This entry covers 9 crystals of space group Pmmm. Their formation energy, mean nearest-neighbour distance and Young's modulus come from PET-OMat-S calculations run in UPET 0.3.1.

| crystal | formation energy (eV/atom) | mean nearest-neighbour distance (Å) | Young's modulus (GPa) |
|---|---|---|---|
| Y3Sc4GaN8 | -1.5692 | 2.284 | 282 |
| CoCuPdPt | -0.0142 | 2.635 | 164 |
| CoNi8Ru3 | 0.1525 | 2.530 | 227 |
| Y3Sc4InN8 | -1.5510 | 2.338 | 284 |
| CrFePt2 | -0.1871 | 2.662 | 299 |
| Al4NiIr2Ru | -0.8427 | 2.568 | 290 |
| Y3Sc4AlN8 | -1.6908 | 2.249 | 302 |
| Co3PtSi8 | -0.4508 | 2.336 | 132 |
| Sn2Pb2TeSe2S | -0.4372 | 3.041 | 56 |

Crystals with a higher formation energy mostly have a larger mean nearest-neighbour distance as well. CoNi8Ru3 and Sn2Pb2TeSe2S go against this: CoNi8Ru3 has a formation energy of 0.1525 eV/atom and Sn2Pb2TeSe2S one of -0.4372 eV/atom, but the mean nearest-neighbour distance is 2.530 Å for CoNi8Ru3 and 3.041 Å for Sn2Pb2TeSe2S, so that of CoNi8Ru3 is smaller.

Of all the crystals listed, CoNi8Ru3 comes out with the highest formation energy (0.1525 eV/atom), while Y3Sc4AlN8 has the lowest (-1.6908 eV/atom). On average, the formation energy comes to -1.6037 eV/atom for the 3 crystals that contain yttrium and to -0.2966 eV/atom for the remaining ones. Calculations of this kind do not show whether all of these crystals can actually be made, and some of them exist only on paper.